**Minimum direct gap, refractive index and minimum optical phonon frequency of crystals that contain titanium**

Here we present minimum direct gap, refractive index and minimum optical phonon frequency for 9 crystals that contain titanium, all calculated with PBEsol in VASP 6.6.1.

```
crystal    structure  minimum direct gap (eV)  long-wavelength refractive index  min. optical phonon at Γ (cm⁻¹)
TiSiO4        Pmc2_1                     3.74                              1.65                             36.5
TiSi3O8         C2/m                     1.71                              2.14                            129.6
ZrHf2TiO8       C222                     3.00                              2.19                            104.1
Zr2HfTiO8       C2/m                     2.48                              2.38                             77.8
ZrTiS4           I-4                     1.90                              2.59                             73.8
HfTiPb2O6       Imm2                     2.71                              2.62                            −60.0
TiSnO3          P4mm                     2.12                              2.66                             72.1
KTi2BiO6       I-42m                     2.11                              2.84                           −143.6
ZrTi2O6        P-3m1                     1.75                              2.89                           −124.1
```

At the two ends of the refractive index range sit ZrTi2O6, with 2.89, and TiSiO4, with 1.65. The minimum optical phonon frequency and the refractive index broadly move in opposite directions: where the minimum optical phonon frequency is higher, the refractive index is mostly lower. An exception appears for Zr2HfTiO8 and TiSiO4, where Zr2HfTiO8 has the higher minimum optical phonon frequency (77.8 cm⁻¹ against 36.5 cm⁻¹) but a higher refractive index (2.38 against 1.65). The phonon frequencies are listed below, with imaginary frequencies given as negative values. Any such value shows that the structure is not stable in this form.